Below are 9 crystals that contain sulfur. Their mean nearest-neighbour distance and extinction coefficient at 193 nm come from rev-vdW-DF2 calculations run in VASP. Unlike the other columns, the mean atomic mass comes from the formula, not from the calculations.

| crystal | mean nearest-neighbour distance (Å) | extinction coefficient at 193 nm | mean atomic mass (u) |
|---|---|---|---|
| Zr2PtS6 (P-31m) | 2.4717 | 1.5 | 63 |
| TaS2 (R-3m) | 2.4745 | 2.2 | 82 |
| PdGeS3 (C2/m) | 2.2729 | 1.9 | 55 |
| HfS2 (P6_3/mmc) | 2.5623 | 1.9 | 81 |
| TiS2 (P6_3/mmc) | 2.4384 | 1.8 | 37 |
| SnS2 (P6_3mc) | 2.5939 | 2.8 | 61 |
| SnS2 (P6_3/mmc) | 2.6389 | 2.8 | 61 |
| AgAuS2 (C2/m) | 2.4055 | 1.9 | 92 |
| ZrS2 (P6_3/mmc) | 2.5857 | 2.0 | 52 |

On the whole, the mean nearest-neighbour distance rises with the extinction coefficient at 193 nm: where the extinction coefficient at 193 nm is higher, the mean nearest-neighbour distance tends to be larger too. PdGeS3 and Zr2PtS6 go the other way. Although the extinction coefficient at 193 nm of PdGeS3 is higher (1.9 versus 1.5), its mean nearest-neighbour distance of 2.2729 Å is smaller than the 2.4717 Å found for Zr2PtS6. Replacing one element by the next heavier one of its group changes the extinction coefficient at 193 nm in both directions: TiS2 1.8, ZrS2 2.0, HfS2 1.9.